## Calculated mean nearest-neighbour distance, minimum optical phonon frequency and transverse speed of sound of crystals of space group Fmm2

The mean nearest-neighbour distance, minimum optical phonon frequency and transverse speed of sound below were calculated for 14 crystals of space group Fmm2 with PBEsol, using the unnamed code.

| crystal | mean nearest-neighbour distance (Å) | min. optical phonon at Γ (cm⁻¹) | transverse speed of sound (km/s) |
|---|---|---|---|
| Ti3MoSi2 | 2.540 | 164 | 4.58 |
| W2MoSi4Ge2 | 2.598 | 121 | 4.35 |
| TiTa3Si2 | 2.576 | 114 | 3.37 |
| HfTa3Si2 | 2.612 | 108 | 3.14 |
| ZrTa3Si2 | 2.620 | 105 | 3.30 |
| TaW3Mo | 2.721 | 75 | 2.75 |
| MgCu2SiSe2S2 | 2.257 | 60 | 2.53 |
| TiZnCu2Se2S2 | 2.300 | 56 | 1.90 |
| CdCu2SiSe2S2 | 2.271 | 48 | 2.35 |
| MgAg2GeSe2S2 | 2.370 | 37 | 1.81 |
| ZnAg2GeSe2S2 | 2.361 | 37 | 1.91 |
| Ga2Ag2TeSe3 | 2.505 | 33 | 1.73 |
| CdAg2GeSe2S2 | 2.382 | 28 | 1.73 |
| Ag2HgGeSe2S2 | 2.388 | 17 | 1.61 |

A higher transverse speed of sound tends to go with a higher minimum optical phonon frequency. ZrTa3Si2 and HfTa3Si2 break the pattern. The transverse speed of sound of ZrTa3Si2 is higher (3.30 km/s against 3.14 km/s), but its minimum optical phonon frequency is lower (105 cm⁻¹ against 108 cm⁻¹). Of all entries, Ti3MoSi2 has the highest transverse speed of sound (4.58 km/s) and Ag2HgGeSe2S2 the lowest (1.61 km/s).